Calculated distance to the site's neighbours and substitution energy are given here for 15 point defects in crystals that contain tellurium. The method is PET-OMat-S, and the program is UPET.

| crystal | crystal structure | defect | mean distance to neighbours (Å) | substitution energy (eV) |
|---|---|---|---|---|
| InBi2SbTe4S2 | – | Zr-doped, sheet, cell of 20 atoms | 2.79 | -2.28 |
| Sb4Te3Se3 | – | Cl-doped, sheet, cell of 20 atoms | 2.92 | -0.59 |
| GeBi2Te4 | – | Br-doped, sheet, cell of 28 atoms | 3.11 | -0.49 |
| Bi2Sb2As2Te7Se2 | – | Br-doped, sheet, cell of 30 atoms | 3.21 | -0.46 |
| Mn3Cd2Te5 | R3m | Se-doped, cell of 30 atoms | 2.63 | -0.41 |
| SnSb2Te4 | – | In-doped, sheet, cell of 28 atoms | 3.14 | 0.00 |
| SnPb4TeSe4 | Cm | Al-doped, cell of 30 atoms | 2.69 | 0.34 |
| MgCd3Te4 | R3m | Ga-doped, cell of 32 atoms | 2.75 | 0.66 |
| InCuTe2 | I-42d | Pb-doped, cell of 32 atoms | 3.05 | 0.73 |
| GaInTe2 | I4/mcm | Ge-doped, cell of 32 atoms | 2.71 | 0.84 |
| BiSbTe2Se | – | As-doped, sheet, cell of 20 atoms | 3.03 | 0.91 |
| CdHgTeS | P-4m2 | As-doped, cell of 32 atoms | 2.61 | 1.08 |
| WMoTe4 | – | In-doped, sheet, cell of 36 atoms | 3.11 | 1.67 |
| ScTe | NiAs type | In-doped, cell of 36 atoms | 3.11 | 1.94 |
| ZnTe | zinc blende | Ru-doped, cell of 32 atoms | 2.60 | 2.89 |

Of the crystals in the table, Ru-doped ZnTe has the highest substitution energy, at 2.89 eV. The lowest substitution energy belongs to Zr-doped InBi2SbTe4S2, at -2.28 eV. In this table the substitution energy and the distance to the site's neighbours show no clear relation. The mean substitution energy is -0.58 eV for crystals that contain bismuth. There are 4 of them. The remaining crystals average 0.83 eV. Defect energies are given for neutral defects. The reference for exchanged atoms is the pure elements.